We calculated the density and volume per atom of 10 crystals that contain copper. The calculations used PBE and were run in VASP. The mean atomic mass comes from the formula, not from the calculations.

```
crystal            density (g/cm³)  mean atomic mass (u)  volume per atom (Å³)
Cu4Re3 (Pm-3m)                11.6                   116                 16.61
La4ZnCu (F-43m)                6.1                   114                 31.08
Cu2W (P6/mmm)                 12.9                   104                 13.38
Cu2ZnSnSe4 (I-4)               5.4                    78                 23.93
LuCuS2 (P3m1)                  6.3                    76                 19.94
K4CuPb (P6/mmm)                3.1                    71                 38.45
CuBiH3 (R-3c)                  7.1                    55                 12.92
Mn2AlCu3 (P6/mmm)              3.7                    55                 24.42
Cu3O (Fm-3m)                   7.7                    52                 11.18
Ni2CuO3 (I4/mmm)               6.7                    38                  9.43
```

Of all crystals in the table, Cu2W has the highest density and K4CuPb the lowest. The volume per atom and the density tend to move in opposite directions. A larger volume per atom usually comes with a lower density. An exception to the trend: Cu4Re3 has a larger volume per atom than Ni2CuO3 (16.61 Å³ against 9.43 Å³), but a higher density (11.6 g/cm³ against 6.7 g/cm³). Why is Cu4Re3 denser than Ni2CuO3? Its atoms take up more room, but they are heavier. The mean atomic mass is 116 u for Cu4Re3 and 38 u for Ni2CuO3. This explains the result.